Minimum direct gaps of crystals that contain gold

I calculated the minimum direct gaps of 11 crystals that contain gold with HSE06, using the unnamed plane-wave code, and the values are collected in the table below. All structures had been relaxed with PBE first, and I used them as they were. Keep in mind that the mean atomic mass is not a computed result. It is fixed by the composition. Whether all these crystals can be made is not something these calculations reveal, and some of them exist only on paper.

```
crystal         structure  minimum direct gap (eV)  mean atomic mass (u)
CsAgAuCl3            Ama2                    3.337                  90.7
Na12CuAgAu2O8        Amm2                    2.951                  40.4
LiAuO              I4/mmm                    2.693                  73.3
AuAsO2               R-3m                    2.663                  76.0
AuSbO2               R-3m                    2.508                  87.7
CsCuAuCl3            Ama2                    2.402                  83.3
Au2BiSbS4              Cc                    2.340                 106.6
RbAu            CsCl type                    2.066                 141.2
CsAu            CsCl type                    2.036                 164.9
NbAu3Se4            P-43m                    1.916                 125.0
GaAuAsCl       I2_12_12_1                    1.464                  94.3
```

The spread in minimum direct gap is set by CsAgAuCl3, at 3.337 eV, and GaAuAsCl, at 1.464 eV. Where the mean atomic mass is higher, the minimum direct gap is mostly smaller. Compare CsAgAuCl3 with AuAsO2. The mean atomic mass of CsAgAuCl3 is 90.7 u, that of AuAsO2 76.0 u, but the minimum direct gap of CsAgAuCl3, 3.337 eV, is larger than that of AuAsO2, 2.663 eV. For the 4 crystals that contain oxygen I get a mean minimum direct gap of 2.704 eV, against 2.223 eV for all the others.